For 14 nitrogen vacancies, the maximum shift of a host atom, outward shift of the neighbours and defect formation energy were obtained from MACE-MPA-0+D3(BJ) calculations in MACE and are collected in the following table.

```
crystal     crystal structure                                               defect  max. shift of a host atom (Å)  mean outward shift of neighbours (Å)  defect formation energy (eV)
Ge3Sn3N8                   Pm            N vacancy (site 2 of 8), cell of 27 atoms                          0.286                                 -0.14                           1.2
YScAlN3                  P3m1   N vacancy (next to 3 Sc and 3 Y), cell of 23 atoms                          0.074                                  0.05                           3.8
Sc3InN4                  Pmmm            N vacancy (site 2 of 3), cell of 31 atoms                          0.131                                  0.03                           2.5
Sc3AlN4                 Pm-3m           N vacancy (next to 6 Sc), cell of 31 atoms                          0.078                                  0.08                           3.8
AlGa2N3                  P3m1            N vacancy (site 5 of 6), cell of 35 atoms                          0.118                                 -0.10                           3.5
Ge2SiN4                   R3m            N vacancy (site 3 of 4), cell of 27 atoms                          0.045                                 -0.02                           4.0
Sc3In2N5                 C2/m  N vacancy (next to 3 In and 3 Sc), cell of 29 atoms                          0.130                                  0.02                           2.3
Al5GaN6                    Cm            N vacancy (site 6 of 6), cell of 35 atoms                          0.068                                 -0.06                           5.8
SiGe4SnN8                 R3m  N vacancy (next to 3 Ge and 1 Sn), cell of 27 atoms                          0.295                                 -0.05                           1.9
Al2Ga3InN6                 Cm  N vacancy (next to 2 Al and 2 Ga), cell of 35 atoms                          0.215                                 -0.05                           4.3
Mg3ZnSi4N8                 P1            N vacancy (site 2 of 8), cell of 31 atoms                          0.091                                 -0.07                           4.7
ZrNCl                    R-3m                          N vacancy, cell of 23 atoms                          0.100                                  0.03                           3.7
SiGe5N8                    Pm            N vacancy (site 4 of 8), cell of 27 atoms                          0.152                                 -0.12                           2.3
Si3N4                    P31c            N vacancy (site 2 of 4), cell of 27 atoms                          0.095                                 -0.09                           2.7
```

Crystals with a larger maximum shift of a host atom tend to have a lower defect formation energy. A deviation is observed for the N vacancy in Al2Ga3InN6 compared with the N vacancy in Si3N4. Its maximum shift of a host atom is larger (0.215 Å against 0.095 Å), but its defect formation energy (4.3 eV) is higher than that of the N vacancy in Si3N4 (2.7 eV). The maximum shift of a host atom ranges from 0.045 Å for the N vacancy in Ge2SiN4 to 0.295 Å for the N vacancy in SiGe4SnN8. Averaged over the 4 crystals that contain germanium, the maximum shift of a host atom is 0.194 Å. For the rest of the table, the average is 0.110 Å.

The energies reported for the defects, which are all neutral, correspond to the exchange of atoms with the pure elements.